Calculated band gap, formation energy and effective hole mass for crystals that contain germanium

We calculated band gap, formation energy and effective hole mass for 7 crystals that contain germanium. The method was optB88-vdW, and the program was CP2K 2026.2.

```
crystal,structure,band gap (eV),formation energy (eV/atom),hole mass (mₑ)
Au2GeS3,Cc,0.3,-0.15,0.404
GeBi2Te4,R3m,0.4,-0.20,0.292
Ge3PbSe2S2,Imm2,0.8,-0.42,0.246
TiPdGe,half-Heusler,0.7,-0.59,0.876
Sc2Ge2Te5,P-3m1,0.8,-0.73,0.744
CaGeCl4,P4/nmm,3.1,-1.70,1.276
SrGeCl4,P4/nmm,3.1,-1.85,1.555
```

Sorting by the band gap roughly sorts the crystals by the formation energy in reverse. One exception involves Ge3PbSe2S2 and TiPdGe. Of the two, Ge3PbSe2S2 has the larger band gap, 0.8 eV to 0.7 eV. Its formation energy, at -0.42 eV/atom, is higher than the -0.59 eV/atom of TiPdGe.